## Mean nearest-neighbour distance and work function of films that contain oxygen

We tabulate the mean nearest-neighbour distance and work function for 12 films that contain oxygen. Every entry was calculated. The method is PBE, and the program is CP2K.

<table>
<tr><th>crystal</th><th>crystal structure</th><th>film</th><th>mean nearest-neighbour distance (Å)</th><th>work function (eV)</th></tr>
<tr><td>Ir2SiO6(001)</td><td>–</td><td>10 Å, Si at the surface</td><td>1.80</td><td>7.0</td></tr>
<tr><td>GeO2(001)</td><td>I4_1/amd</td><td>13.7 Å</td><td>1.91</td><td>6.9</td></tr>
<tr><td>TiIrO4(010)</td><td>P2_1/c</td><td>4.8 Å</td><td>1.87</td><td>6.0</td></tr>
<tr><td>Ir2GeO6(001)</td><td>–</td><td>10 Å, Ge at the surface</td><td>1.88</td><td>5.9</td></tr>
<tr><td>Rh2O3(0001)</td><td>R-3c</td><td>4.7 Å</td><td>1.96</td><td>5.4</td></tr>
<tr><td>WO2(110)</td><td>P4_2/mnm</td><td>14.0 Å</td><td>1.96</td><td>5.3</td></tr>
<tr><td>TiWO4(100)</td><td>Cmmm</td><td>13.3 Å</td><td>1.92</td><td>4.8</td></tr>
<tr><td>Ir5Se2O8(100)</td><td>–</td><td>11 Å, Se at the surface</td><td>2.02</td><td>4.8</td></tr>
<tr><td>SrCdFeO4(001)</td><td>–</td><td>12 Å, Cd at the surface</td><td>2.08</td><td>4.4</td></tr>
<tr><td>Ta3W3Se2O10(100)</td><td>–</td><td>10 Å, Se at the surface</td><td>2.07</td><td>4.3</td></tr>
<tr><td>HfTaO4(11-20)</td><td>R-3m</td><td>7.1 Å</td><td>2.01</td><td>2.8</td></tr>
<tr><td>La2BiO2(100)</td><td>I4/mmm</td><td>6.1 Å</td><td>2.49</td><td>2.7</td></tr>
</table>

The work function mostly falls as the mean nearest-neighbour distance grows. A few crystals may break this pattern. SrCdFeO4(001) and HfTaO4(11-20) go against this tendency. SrCdFeO4(001) has the larger mean nearest-neighbour distance, 2.08 Å against 2.01 Å. Yet its work function is larger, 4.4 eV against 2.8 eV. The largest mean nearest-neighbour distance belongs to La2BiO2(100), with 2.49 Å. The smallest belongs to Ir2SiO6(001), with 1.80 Å. Compare GeO2(001) with TiWO4(100). Their mean nearest-neighbour distances are close, 1.91 Å and 1.92 Å. Their work functions are not, 6.9 eV and 4.8 eV.